Calculated mean nearest-neighbour distance and density for crystals of space group P4/mmm that contain sulfur

For 11 crystals of space group P4/mmm that contain sulfur, the mean nearest-neighbour distance and density were calculated with PBEsol, using the unnamed code, and are collected in the following table. The mean atomic mass is not a result of the calculations but follows directly from the formula.

| crystal | mean nearest-neighbour distance (Å) | mean atomic mass (u) | density (g/cm³) |
|---|---|---|---|
| LaSc2S4I | 2.583 | 60.5 | 3.38 |
| BaTiSO2 | 2.272 | 49.9 | 5.25 |
| Sr6GeSN2 | 2.717 | 65.8 | 4.23 |
| MgPbSeS | 2.832 | 85.6 | 5.98 |
| K3Ta2NbS9 | 2.601 | 57.4 | 4.28 |
| Cd2SeS | 2.758 | 84.0 | 6.64 |
| LaSc2S4Br | 2.557 | 54.6 | 3.18 |
| NaBiS2 | 2.748 | 74.0 | 5.49 |
| CaCuS2 | 2.440 | 41.9 | 3.62 |
| Sr6SiSN2 | 2.714 | 61.4 | 3.96 |
| La2SeS | 2.959 | 97.2 | 6.23 |

The mean nearest-neighbour distance and the mean atomic mass broadly rise together: the crystals with a larger mean nearest-neighbour distance mostly have a higher mean atomic mass. Against this tendency, K3Ta2NbS9 has a larger mean nearest-neighbour distance than LaSc2S4I (2.601 Å against 2.583 Å) and still a lower mean atomic mass (57.4 u against 60.5 u). The mean nearest-neighbour distance ranges from 2.272 Å for BaTiSO2 to 2.959 Å for La2SeS.